# Films that contain silicon: work function and density of states near the Fermi level

We look at 14 films that contain silicon. Their work function and density of states near the Fermi level were calculated with MS2. The code was GPAW. Before these calculations, the structures had been relaxed with PBEsol.

| crystal | crystal structure | film | work function (eV) | DOS within 0.2 eV of the Fermi level (states/eV per atom) |
|---|---|---|---|---|
| Ta3Si2Ge4(001) | C2 | 6.7 Å | 4.35 | 0.9 |
| TiSi2(001) | Fddd | 6.4 Å | 3.81 | 0.8 |
| TaWSi3Ge(010) | Amm2 | 4.6 Å | 4.48 | 0.8 |
| TiTaSi2(11-20) | P-6m2 | 7.3 Å | 3.60 | 0.7 |
| TiSiGe(010) | Fdd2 | 10.8 Å | 3.97 | 0.6 |
| Co2PtRuSi4(001) | – | 9 Å, Pt at the surface | 4.82 | 0.6 |
| VCoSi(100) | Pnma | 11.8 Å | 4.80 | 0.6 |
| TiPdSi2(010) | Pmc2_1 | 9.5 Å | 4.73 | 0.5 |
| HfSi(010) | Pnma | 7.5 Å | 3.59 | 0.4 |
| Sr2Ca3Al5Si5(11-20) | – | 10 Å, Sr at the surface | 3.83 | 0.4 |
| CoRuSi2(001) | – | 9 Å, Ru at the surface | 4.41 | 0.4 |
| SiGeSn2(010) | – | 8 Å, Sn at the surface | 4.28 | 0.4 |
| PdPtSiGe(010) | Pmc2_1 | 12.2 Å | 4.31 | 0.4 |
| Si3C(11-20) | R3m | 9.9 Å | 4.83 | 0.2 |

The largest work function in the table belongs to Si3C(11-20). The smallest belongs to HfSi(010). Sorting by density of states near the Fermi level gives no clear order in work function. The two look unrelated in this set. Consider the 3 crystals that contain cobalt. On average their work function is 4.68 eV. The remaining crystals average 4.16 eV.